# Elastic constant C44 and longitudinal speed of sound of crystals that contain gallium

This table collects calculated values for 9 crystals that contain gallium. The properties shown are elastic constant C44 and longitudinal speed of sound, and every value comes from PBEsol calculations in ABINIT.

```
crystal    structure  C44 (GPa)  longitudinal speed of sound (km/s)
ScAlGaN3        P3m1      119.4                               8.943
ScGaN2          R-3m       84.5                               7.901
GaBP2            R3m       73.2                               7.609
AlGaInN3        P3m1       66.6                               6.999
AlGaIn2O6      P-6m2      102.4                               6.954
GaInBP3         P3m1       43.7                               5.904
Ga2InP3        I-4m2       55.0                               5.558
BaAlGa         P-6m2       25.2                               4.071
AlGaHgS4         I-4       34.3                               4.051
```

The longitudinal speed of sound spans a range from 4.051 km/s for AlGaHgS4 up to 8.943 km/s for ScAlGaN3. These are the lowest and highest values in the table. There is a tendency in the table: where the longitudinal speed of sound is higher, the elastic constant C44 is usually higher as well. It is a tendency, not a strict law, so some crystals may not follow it.

One exception is given by GaBP2 and AlGaIn2O6, with values of longitudinal speed of sound of 7.609 km/s and 6.954 km/s and values of elastic constant C44 of 73.2 GPa and 102.4 GPa. Here the crystal with the higher longitudinal speed of sound, GaBP2, has the lower elastic constant C44. We can split the table into two groups. The 3 crystals that contain nitrogen have an average longitudinal speed of sound of 7.948 km/s, and the other crystals average 5.691 km/s.